# Table of electronic permittivity and effective hole mass for crystals that contain aluminium

Listed are 10 crystals that contain aluminium with their electronic permittivity and effective hole mass, each calculated with PBEsol in VASP 6.6.1. These calculations say nothing about whether all the crystals can be made. Some of them exist only on paper.

```
crystal    structure  electronic relative permittivity  hole mass (mₑ)
AlHO2           Pa-3                              3.44            1.08
YAlO3            R3m                              3.86            3.48
ScAlO3           R-3                              4.29            1.07
AlGaInN3          Cc                              6.02            0.46
AlAgS2         I-42d                              6.10            0.69
K2AlInTe4      I-42m                              7.36            0.59
YAlN2           R-3m                              8.21            0.44
YScAlInN4       Pmm2                              8.59            0.59
Al4InP5          R3m                              8.75            0.36
Al3InP4        P-43m                              8.93            0.35
```

The electronic permittivity of Al3InP4, 8.93, is the highest in the table, and that of AlHO2, 3.44, is the lowest. On the whole, the electronic permittivity falls as the effective hole mass rises, though not in every case. A counterexample is K2AlInTe4, whose effective hole mass of 0.59 mₑ is larger than the 0.46 mₑ of AlGaInN3, while its electronic permittivity, 7.36, is higher than the 6.02 found for AlGaInN3. The mean electronic permittivity is 3.86 for the 3 crystals that contain oxygen and 7.71 for all others.